**Calculated longitudinal speed of sound and minimum optical phonon frequency for crystals of space group Cm that contain nitrogen**

For 12 crystals of space group Cm that contain nitrogen we calculated longitudinal speed of sound and minimum optical phonon frequency with PET-OMAD-S, using UPET 0.3.1, and collected the results in the table.

\begin{tabular}{lrr}
\hline
crystal & longitudinal speed of sound (km/s) & min. optical phonon at Γ (cm⁻¹) \\
\hline
MgAl4GeN6 & 9.3 & 199.67 \\
YSc3AlN5 & 8.8 & 137.76 \\
YScAl4N6 & 8.5 & 169.18 \\
Zr2SiGe3N8 & 7.4 & 88.59 \\
Hf2Ti3VN6 & 7.2 & 123.42 \\
Zr2WMoN4 & 7.1 & 141.33 \\
Zr2AlWN4 & 6.7 & 124.23 \\
Y2AlGa3N6 & 6.6 & 65.67 \\
YAl2In3N6 & 6.2 & 82.25 \\
TiWN & 6.1 & 119.39 \\
YGaN2 & 6.0 & 79.42 \\
Al2In3SbN4 & 5.5 & 65.88 \\
\hline
\end{tabular}

In most pairs, the crystal with the higher minimum optical phonon frequency also has the higher longitudinal speed of sound. Zr2AlWN4 and Zr2SiGe3N8 go against this. The minimum optical phonon frequency is 124.23 cm⁻¹ for Zr2AlWN4 and 88.59 cm⁻¹ for Zr2SiGe3N8, while the longitudinal speed of sound is 6.7 km/s for Zr2AlWN4 and 7.4 km/s for Zr2SiGe3N8, so Zr2AlWN4 has the lower longitudinal speed of sound despite its higher minimum optical phonon frequency. The highest minimum optical phonon frequency in the table belongs to MgAl4GeN6, at 199.67 cm⁻¹. At the other end is Y2AlGa3N6, with 65.67 cm⁻¹. Calculations of this kind do not show whether all of these crystals can be made, and some of them exist only on paper.